**Calculation of change in volume per atom and distance to the site's neighbours for point defects in crystals that contain phosphorus**

Below, 7 point defects in crystals that contain phosphorus are listed together with their change in volume per atom and distance to the site's neighbours, which were obtained from PBEsol calculations in the unnamed code.

```
crystal       crystal structure                      defect  change in volume (%)  mean distance to neighbours (Å)
Al4Ga3P7                    R3m                    14.3% Sn                 4.821                            2.644
Ga5In2P7                   Imm2                      20% Hg                 2.586                            2.500
FePI                     Pmn2_1  Ge-doped, cell of 24 atoms                 1.390                            2.412
TaP                      I4_1md  Sc-doped, cell of 36 atoms                 0.565                            2.549
Al4Ga2As3P3                P3m1  Ge-doped, cell of 48 atoms                 0.283                            2.445
GaP                 zinc blende  Ag-doped, cell of 54 atoms                 0.222                            2.407
AlGaIn2As2P2                 Cm  Zn-doped, cell of 32 atoms                -1.807                            2.392
```

Crystals with a larger distance to the site's neighbours tend to have a larger change in volume per atom as well. This tendency is not followed by Sc-doped TaP and Ga5In2P7 with 20% Hg. Although Sc-doped TaP has the larger distance to the site's neighbours (2.549 Å, compared with 2.500 Å for Ga5In2P7 with 20% Hg), its change in volume per atom of 0.565 % is smaller than the 2.586 % of Ga5In2P7 with 20% Hg. The smallest change in volume per atom was calculated for Zn-doped AlGaIn2As2P2 and the largest for Al4Ga3P7 with 14.3% Sn, with values of -1.807 % and 4.821 % respectively.